For 12 crystals that contain silicon, the table reports minimum direct gap and effective electron mass as obtained from calculations with r2SCAN. These calculations were carried out in VASP. Before these calculations, all structures had been relaxed with PBE. The mean atomic mass requires no calculation beyond the formula of each crystal.

```
crystal            minimum direct gap (eV)  mean atomic mass (u)  electron mass (mₑ)
SiGeSnN4 (Pm)                        1.948                  39.4                0.27
In2SiGeO7 (Cm)                       2.925                  40.2                0.31
Sr2Si2GeO8 (P4bm)                    3.974                  33.2                0.42
Zr2TiSiO8 (P-4m2)                    2.596                  32.2                0.46
SiO2 (P3_121)                        6.511                  20.0                0.49
Si3N4 (P6_3/m)                       5.108                  20.0                0.50
SnSiO4 (P2)                          3.212                  35.1                0.53
SiO2 (C222_1)                        6.176                  20.0                0.55
Ag2Si2O5 (P2)                        1.889                  39.1                0.57
SiPbO4 (P2_1)                        1.381                  49.9                0.67
Si3N4 (P31c)                         5.330                  20.0                0.69
HfSiO4 (Ima2)                        5.090                  45.1                0.81
```

The effective electron mass ranges from 0.27 mₑ for SiGeSnN4 to 0.81 mₑ for HfSiO4. Knowing the effective electron mass of a crystal in this table says little about its minimum direct gap. Averaged over the 3 crystals that contain germanium, the effective electron mass is 0.33 mₑ. For the rest of the table the mean is 0.59 mₑ.